Calculated defect formation energy, maximum shift of a host atom and outward shift of the neighbours for 12 point defects in crystals that contain copper (SevenNet-l3i5, SevenNet).

| crystal | crystal structure | defect | defect formation energy (eV) | max. shift of a host atom (Å) | mean outward shift of neighbours (Å) |
|---|---|---|---|---|---|
| TiAlCu | P3m1 | Cu-on-Ti antisite, cell of 27 atoms | 0.16 | 0.043 | -0.02 |
| ThCu2H2 | P6/mmm | Th vacancy, cell of 29 atoms | 3.75 | 0.036 | 0.04 |
| GaInCu2O4 | P-3m1 | Cu vacancy, cell of 31 atoms | 0.74 | 0.199 | 0.08 |
| MgCuSi | P-62m | Mg-on-Si antisite (next to 3 Cu and 6 Mg), cell of 27 atoms | 0.95 | 0.207 | 0.18 |
| Mg2ZnCu3 | R-3m | Zn vacancy, cell of 23 atoms | 1.29 | 0.053 | -0.05 |
| CuAg5Sn2 | Pmm2 | Ag vacancy (site 2 of 3), cell of 31 atoms | 0.31 | 0.277 | -0.07 |
| NiCu2 | I4/mmm | Ni-on-Cu antisite, cell of 27 atoms | 0.16 | 0.012 | -0.01 |
| AlInCu2O4 | P-3m1 | O vacancy (next to 1 Cu), cell of 31 atoms | 3.81 | 0.325 | -0.32 |
| Cu | fcc | Cu vacancy, cell of 26 atoms | 1.02 | 0.023 | -0.02 |
| CuAuSnBi | P3m1 | Cu vacancy, cell of 35 atoms | -0.14 | 0.182 | -0.06 |
| Li2CuS2 | P-4m2 | S vacancy, −1.5% biaxial strain in the (001) plane, cell of 29 atoms | 0.32 | 0.607 | 0.37 |
| Cr2CuS4 | spinel | Cr vacancy, cell of 27 atoms | 3.76 | 0.124 | 0.08 |

The outward shift of the neighbours does not follow the defect formation energy in any obvious way across these crystals. Although the O vacancy in AlInCu2O4 and the Cr vacancy in Cr2CuS4 are close in defect formation energy, at 3.81 eV and 3.76 eV, their outward shifts of the neighbours of -0.32 Å and 0.08 Å are well apart. The largest outward shift of the neighbours in the table is that of the S vacancy in Li2CuS2 (0.37 Å), the smallest that of the O vacancy in AlInCu2O4 (-0.32 Å).